Films that contain mercury compared by ionisation energy, mean nearest-neighbour distance and minimum direct gap

Calculations with r2SCAN in VASP 6.6.1 provided the ionisation energy, mean nearest-neighbour distance and minimum direct gap of 17 films that contain mercury, which are summarized in the table below.

| crystal | crystal structure | film | ionisation energy (eV) | mean nearest-neighbour distance (Å) | minimum direct gap (eV) |
|---|---|---|---|---|---|
| KHgS(001) | C2/m | 14.2 Å | 3.2 | 2.84 | 1.49 |
| HgTe(110) | zinc blende | 6.9 Å | 5.1 | 2.80 | 0.98 |
| MgHg2Te3(100) | I-4m2 | 6.9 Å | 5.3 | 2.78 | 1.29 |
| CdHg2Te3(11-20) | P3m1 | 9.2 Å | 5.3 | 2.78 | 1.16 |
| MgCdHgTe3(010) | Imm2 | 9.2 Å | 5.5 | 2.77 | 1.65 |
| ZnHg4Te5(11-20) | R3m | 6.8 Å | 5.2 | 2.74 | 1.15 |
| ZnHg2Te3(010) | Imm2 | 6.9 Å | 5.2 | 2.70 | 1.29 |
| GaHgSbTe(11-20) | R3m | 8.9 Å | 5.0 | 2.67 | 1.14 |
| Hg5TeSe4(100) | I-4m2 | 8.8 Å | 5.4 | 2.63 | 0.74 |
| CdHgTeS(11-20) | P3m1 | 4.4 Å | 5.8 | 2.54 | 2.14 |
| HgS(110) | zinc blende | 22.9 Å | 5.7 | 2.53 | 0.32 |
| HgSe(10-10) | P3_121 | 9.8 Å | 6.1 | 2.51 | 1.54 |
| CdHgSeS(11-20) | R3m | 4.3 Å | 5.9 | 2.51 | 1.89 |
| Cd5HgS6(010) | Cm | 12.6 Å | 6.1 | 2.50 | 1.63 |
| CdHgS2(100) | Pca2_1 | 10.8 Å | 6.0 | 2.48 | 1.45 |
| Cd2HgS3(11-20) | P3m1 | 4.1 Å | 6.0 | 2.47 | 2.09 |
| ZnHgSe2(11-20) | P3m1 | 4.1 Å | 6.1 | 2.43 | 2.32 |

The mean nearest-neighbour distance and the ionisation energy tend to move in opposite directions: a larger mean nearest-neighbour distance usually comes with a lower ionisation energy. An exception is found in MgHg2Te3(100) and GaHgSbTe(11-20). The mean nearest-neighbour distance is 2.78 Å for MgHg2Te3(100) and 2.67 Å for GaHgSbTe(11-20), so MgHg2Te3(100) has the larger mean nearest-neighbour distance, while its ionisation energy, 5.3 eV, is higher than that of GaHgSbTe(11-20), 5.0 eV. The comparison of HgSe(10-10) with CdHgS2(100) also runs against the tendency. Although the mean nearest-neighbour distance of HgSe(10-10) is larger (2.51 Å against 2.48 Å), its ionisation energy of 6.1 eV is higher than the 6.0 eV found for CdHgS2(100).